Table of defect formation energy and outward shift of the neighbours for magnesium vacancies

Here we collect 16 magnesium vacancies and list their defect formation energy and outward shift of the neighbours. All values were calculated with MACE-MPA-0, using MACE.

```
crystal      crystal structure                                      defect  defect formation energy (eV)  mean outward shift of neighbours (Å)
Mg2MnB6                   C2/m                Mg vacancy, cell of 26 atoms                         1.860                                 0.005
MgZn3O4                     Pm                Mg vacancy, cell of 31 atoms                         6.704                                 0.262
MgZn2Te3                    Cm  Mg vacancy (site 1 of 2), cell of 35 atoms                         2.780                                -0.209
Mg2TiSiO6                   R3  Mg vacancy (site 2 of 2), cell of 39 atoms                         7.269                                 0.082
Mg4SiGeO8                 P3m1  Mg vacancy (site 1 of 2), cell of 27 atoms                         7.364                                 0.133
MgAl2S4                   Pnma                Mg vacancy, cell of 27 atoms                         4.801                                 0.055
Mg4Si3SnN8                 P-4  Mg vacancy (site 3 of 3), cell of 31 atoms                         5.125                                 0.024
MgCdSe2                  I-42d                Mg vacancy, cell of 31 atoms                         3.329                                -0.145
MgO2                      Pa-3                Mg vacancy, cell of 23 atoms                         6.978                                 0.185
Mg2BiSb3O12               Cmm2  Mg vacancy (site 1 of 2), cell of 35 atoms                         9.180                                 0.022
MgZnSe2                   P3m1                Mg vacancy, cell of 35 atoms                         3.868                                -0.156
MgIn2O4                 spinel                Mg vacancy, cell of 27 atoms                         8.057                                 0.125
MgPbC2N4                  C2/m                Mg vacancy, cell of 31 atoms                         4.388                                 0.349
MgZn2SeS2                 P3m1                Mg vacancy, cell of 23 atoms                         4.688                                -0.071
MgZn                  P6_3/mmc  Mg vacancy (6-fold site), cell of 35 atoms                         0.238                                -0.162
Li2MgPb                Heusler                Mg vacancy, cell of 31 atoms                         0.215                                -0.165
```

If we sort the table by outward shift of the neighbours, the Mg vacancy in MgPbC2N4 comes out on top with 0.349 Å and the Mg vacancy in MgZn2Te3 at the bottom with -0.209 Å. You will see that defect formation energy and outward shift of the neighbours tend to rise together: where the defect formation energy is higher, the outward shift of the neighbours is mostly larger as well. A counterexample is the Mg vacancy in Mg2BiSb3O12, which has a higher defect formation energy than the Mg vacancy in MgPbC2N4 (9.180 eV against 4.388 eV) and still an outward shift of the neighbours that is smaller (0.022 Å against 0.349 Å). It helps to group the crystals. Those that contain oxygen, 6 in all, have a mean outward shift of the neighbours of 0.135 Å, while the others come to -0.048 Å.

For the defects, two conventions apply: they are neutral, and their energies are for exchange of atoms with the pure elements.